Notes on films with (100) faces: surface energy and ionisation energy

Each row is one of 8 films with (100) faces. The columns hold the surface energy and ionisation energy. We calculated them in Quantum ESPRESSO with PBEsol.

```
crystal,crystal structure,film,surface energy (J/m²),ionisation energy (eV)
Sc2AlN3(100),Cmc2_1,16.0 Å,1.582,2.75
AlGaInAs3(100),Imm2,8.2 Å,0.654,5.00
GaInN2(100),Pmn2_1,6.7 Å,1.444,5.56
Zn5Te2Se3(100),Imm2,8.2 Å,0.352,5.48
CaLaAlO4(100),I4mm,7.4 Å,1.274,4.62
SnO2(100),I4/m,16.0 Å,0.866,7.19
Si4C(100),I-4m2,3.5 Å,1.024,4.59
Ba2PbAs2(100),Cmc2_1,4.5 Å,0.404,2.58
```

Sort the crystals by the ionisation energy, and the surface energy shows no clear pattern.